Calculations with PBE in GPAW provide the band gaps of 11 crystals that contain oxygen, which are set out in the table below. Before these calculations were carried out, the crystal structures had been relaxed with a different method, PBEsol. Whereas the other quantities were calculated, the mean atomic mass is obtained directly from the formula of each crystal.

```
crystal               structure  mean atomic mass (u)  band gap (eV)
HfSnPb4Sb2O13                Cm                 75.12          1.451
IrO2                       Pa-3                 74.74          0.000
Cs2IBrO6                     Cm                 56.86          3.104
Y3TaO7                     Cmme                 50.88          2.106
LuVO4                    I4_1/a                 48.32          2.518
ScTaO4                     C2/m                 48.32          3.621
BaSr2Ti3O9                 Cmmm                 40.01          1.867
Ti3WO8                     Cmmm                 37.95          0.000
CaNbO3         cubic perovskite                 36.20          0.000
SiGe2SnO8                    P3                 35.00          2.930
Na2SO4                     Fddd                 20.29          5.237
```

In this table, the mean atomic mass and the band gap do not appear to be related in any clear way.